Bulk modulus, elastic constant C44, minimum optical phonon frequency and shear modulus computed for crystals of four elements

I calculated the bulk modulus, elastic constant C44, minimum optical phonon frequency and shear modulus of 19 crystals of four elements with PET-OMat-S, using UPET 0.3.1, and the values are collected in the table below.

| crystal | bulk modulus (GPa) | C44 (GPa) | min. optical phonon at Γ (cm⁻¹) | shear modulus (GPa) |
|---|---|---|---|---|
| Al2In4Sb3N3 (P3m1) | 55 | 12 | 14.74 | 11.6 |
| Cd5Hg2TeS6 (R3m) | 48 | 14 | 18.96 | 15.9 |
| Mg4Hg2SeS5 (P3m1) | 51 | 16 | 17.91 | 16.8 |
| Li4CuAuSb2 (R3m) | 54 | 18 | 38.13 | 19.7 |
| Na2CoNiAs2 (P-4m2) | 43 | 21 | 102.35 | 21.8 |
| Zn5HgSe2S4 (P3m1) | 60 | 25 | 26.36 | 27.5 |
| Mn2CoRuGe2 (P-6m2) | 142 | 15 | 36.58 | 33.6 |
| HfAlSiC (R3m) | 142 | 22 | 134.59 | 49.5 |
| Zr2Fe8WMo (P3m1) | 108 | 53 | 59.05 | 59.3 |
| ScFe5Sn2C2 (I4/mmm) | 75 | 35 | -58.49 | 62.8 |
| GaCo3SnS2 (R-3m) | 108 | 55 | 85.80 | 64.4 |
| Al6Ni2CuPt (P3m1) | 127 | 73 | 82.77 | 74.5 |
| MnFe2CoNi8 (P4mm) | 171 | 133 | 111.80 | 93.2 |
| Li2TaNbO6 (R-3) | 139 | 113 | -110.22 | 96.0 |
| MnCr3AlGa (P4mm) | 153 | 103 | 136.18 | 98.0 |
| Ti2AlMoC2 (P6_3mc) | 178 | 136 | 69.68 | 126.5 |
| Ti2Ta2VN5 (I4mm) | 286 | 82 | 67.18 | 129.6 |
| Li2TaPO6 (P4/m) | 181 | 103 | -532.13 | 129.9 |
| Hf2NbMoN4 (P3m1) | 266 | 146 | 79.71 | 140.9 |

I see a general trend: a higher shear modulus usually comes with a higher elastic constant C44. Compare Ti2Ta2VN5 with MnFe2CoNi8. The shear modulus of Ti2Ta2VN5 is 129.6 GPa, that of MnFe2CoNi8 93.2 GPa, but the elastic constant C44 of Ti2Ta2VN5, 82 GPa, is lower than that of MnFe2CoNi8, 133 GPa. I see this again for Mn2CoRuGe2 against Li4CuAuSb2. The values of 33.6 GPa and 19.7 GPa make Mn2CoRuGe2 the one with the higher shear modulus, whereas its elastic constant C44, at 15 GPa, is lower than the value for Li4CuAuSb2, 18 GPa. In the phonon table, I've written imaginary frequencies as negative numbers. Any negative entry therefore means the structure is not stable in this form. Keep in mind that a calculation like this does not show whether each crystal can be made, and a few exist only on paper.